# Mean nearest-neighbour distance and maximum atomic spin moment of crystals that contain cobalt

This table covers 9 crystals that contain cobalt. Their mean nearest-neighbour distance and maximum atomic spin moment were calculated in Quantum ESPRESSO 7.5 at the PBEsol level.

```
crystal     structure  mean nearest-neighbour distance (Å)  max. spin moment of an atom (μB)
NbCo          WC type                                2.640                              0.70
CoCl3       ReO3 type                                2.278                              1.80
In2CoCu        P4/mmm                                2.693                              0.71
CaCoCl5          C2/c                                2.302                              0.62
Co4NiCu2Ir       P2/m                                2.480                              1.80
ZnCo3C          Pm-3m                                1.993                              0.35
CoO              R-3m                                2.075                              2.30
CoPtW6         P4/mmm                                2.725                              0.10
HfCoPtSi2        Cmme                                2.383                              0.03
```

No clear link between mean nearest-neighbour distance and maximum atomic spin moment appears in these data.